### Results for crystals of space group Cm: mean nearest-neighbour distance, band gap and bulk modulus

We calculate the mean nearest-neighbour distance, band gap and bulk modulus of 11 crystals of space group Cm with rev-vdW-DF2, using VASP, and collect the values in the table below.

```
crystal    mean nearest-neighbour distance (Å)  band gap (eV)  bulk modulus (GPa)
Al2SeS                                    2.38            1.5                23.3
Al3InSe4                                  2.48            1.1                28.6
TiPtSe2S2                                 2.42            0.2                40.3
In2SeS                                    2.62            0.8                30.9
AlInSe2                                   2.49            1.1                26.8
AlIn3Se4                                  2.58            0.5                26.1
GaIn3S4                                   2.47            0.7                30.1
Ga2SeS                                    2.41            0.9                25.5
SbP5                                      2.31            0.2                32.1
Be2Br3Cl                                  2.12            5.3                12.2
AsP5                                      2.28            0.3                33.4
```

Where the band gap is larger, the bulk modulus is mostly lower. Al3InSe4 and AlIn3Se4 go against this tendency: Al3InSe4 has the larger band gap (1.1 eV against 0.5 eV), yet its bulk modulus is higher (28.6 GPa against 26.1 GPa). Along the series Al2SeS 23.3 GPa, Ga2SeS 25.5 GPa, In2SeS 30.9 GPa, in which a single element descends its group, each step raises the bulk modulus. The bulk modulus ranges from 12.2 GPa for Be2Br3Cl to 40.3 GPa for TiPtSe2S2.